# Table of elastic constant C11, electronic permittivity, static permittivity and lattice parameter a for crystals of the CsCl type

The values in the table are computed ones: the elastic constant C11, electronic permittivity, static permittivity and lattice parameter a of 7 crystals of the CsCl type, from PBEsol runs in Quantum ESPRESSO 7.5.

| crystal | C11 (GPa) | electronic relative permittivity | static relative permittivity | a (Å) |
|---|---|---|---|---|
| CsF | 82 | 2.749 | 19.1 | 3.5808 |
| KBr | 45 | 2.986 | 8.3 | 3.9205 |
| CsH | 45 | 3.947 | 13.7 | 3.7224 |
| RbCl | 44 | 2.755 | 7.8 | 3.8823 |
| RbBr | 37 | 3.001 | 7.8 | 4.0560 |
| RbI | 30 | 3.372 | 8.1 | 4.3531 |
| CsAu | 23 | 6.228 | 9.7 | 4.1538 |

Most crystals with a higher elastic constant C11 show a smaller lattice parameter a, but this holds as a tendency rather than a rule. Compare KBr with RbCl. Although KBr has a higher elastic constant C11 (45 GPa versus 44 GPa), its lattice parameter a is larger (3.9205 Å versus 3.8823 Å). The elastic constant C11 spans the range from 23 GPa for CsAu to 82 GPa for CsF. In RbCl 44 GPa, RbBr 37 GPa, RbI 30 GPa a single element steps down its group while the rest stays the same. The elastic constant C11 falls steadily along this series.